# Table of densities: crystals that contain aluminium

Listed here are the densities of 7 crystals that contain aluminium, as obtained from PBE calculations run in VASP. The mean atomic mass in the table is not a result of the calculations. It follows directly from the formula.

<table>
<tr><th>crystal</th><th>density (g/cm³)</th><th>mean atomic mass (u)</th></tr>
<tr><td>KAlH5 (Immm)</td><td>1.1</td><td>10.16</td></tr>
<tr><td>Al3B2P (P-3m1)</td><td>2.8</td><td>22.26</td></tr>
<tr><td>ScAl3F (P4_2/mcm)</td><td>1.7</td><td>28.98</td></tr>
<tr><td>SrAlO4 (P-1)</td><td>3.5</td><td>29.77</td></tr>
<tr><td>ScAl3As4 (Pmn2_1)</td><td>3.6</td><td>53.20</td></tr>
<tr><td>Al4GaRu2 (C2/m)</td><td>5.7</td><td>54.26</td></tr>
<tr><td>Al2Ga3Sb5 (I-4m2)</td><td>4.8</td><td>87.19</td></tr>
</table>

In most cases, the crystals with a higher mean atomic mass are also those with a higher density. One exception is ScAl3F. Its mean atomic mass is higher than that of Al3B2P (28.98 u against 22.26 u), and still its density, at 1.7 g/cm³, is lower than that of Al3B2P, at 2.8 g/cm³. ScAl3F is less dense than Al3B2P even though its atoms are heavier. The reason is that they take up more room, with a volume per atom of 28.3 Å³ against 13.0 Å³, and density is the mean atomic mass divided by the volume per atom. ScAl3As4 and Al4GaRu2 have nearly the same mean atomic mass (53.20 u and 54.26 u) but clearly different density (3.6 g/cm³ and 5.7 g/cm³). The density ranges from 1.1 g/cm³ for KAlH5 to 5.7 g/cm³ for Al4GaRu2.